We calculated the formation energy, volume per atom and density of 7 crystals of space group I4/mmm with PBEsol, using the unnamed plane-wave code, and collected the results in the table below. Values of the mean atomic mass were taken from the formula of each crystal rather than from the calculations.

```
crystal     formation energy (eV/atom)  volume per atom (Å³)  density (g/cm³)  mean atomic mass (u)
ZnGe2H6                          0.468                   9.2             4.36                  24.1
HfTi3N4                         −1.884                   9.9             7.92                  47.3
TiTa2Nb2N5                      −1.287                  10.3            10.76                  66.6
Cu2Ru                            0.238                  12.1            10.41                  76.1
Fe2PdPt5                        −0.167                  14.3            17.33                 149.2
Nb7Mo                           −0.032                  17.2             9.02                  93.3
CsAuO                           −0.850                  26.1             7.34                 115.3
```

A higher mean atomic mass was, as a rule, accompanied by a larger volume per atom. One deviation concerned Fe2PdPt5 and Nb7Mo. Although Fe2PdPt5 had the higher mean atomic mass, with 149.2 u against 93.3 u, its volume per atom (14.3 Å³) was smaller than that of Nb7Mo (17.2 Å³). The volume per atom ranged from 9.2 Å³ for ZnGe2H6 to 26.1 Å³ for CsAuO.